For 11 films with (010) faces we computed the density of states near the Fermi level and surface energy with PBEsol in VASP, and the results are collected in the table.

```
crystal       crystal structure    film  DOS within 0.2 eV of the Fermi level (states/eV per atom)  surface energy (J/m²)
BaSr(010)                  Cmmm  16.8 Å                                                        1.2                    0.4
NiAs2(010)                 Pnnm   5.8 Å                                                        0.8                    1.2
CoNiB2(010)                Amm2   4.3 Å                                                        0.6                    3.3
TcO2(010)                P2_1/c   9.5 Å                                                        0.5                    1.8
MgAl4(010)                  P-1   9.4 Å                                                        0.5                    1.0
TiO(010)                   C2/m   6.2 Å                                                        0.4                    1.4
HfPtSi2(010)             Pmn2_1  22.8 Å                                                        0.4                    2.0
ZrTiN2(010)                C2/m   9.3 Å                                                        0.3                    2.7
Si4C(010)                  C2/m   5.2 Å                                                        0.3                    1.3
NaMnH4(010)                Cmmm  10.2 Å                                                        0.2                    0.1
ZrHf2C3(010)               Immm   6.9 Å                                                        0.2                    1.9
```

In the surface energy column the two ends are CoNiB2(010) and NaMnH4(010): CoNiB2(010) has the highest surface energy with 3.3 J/m², and NaMnH4(010) the lowest surface energy with 0.1 J/m². Taken side by side, the density of states near the Fermi level and the surface energy of these crystals scatter without a clear pattern.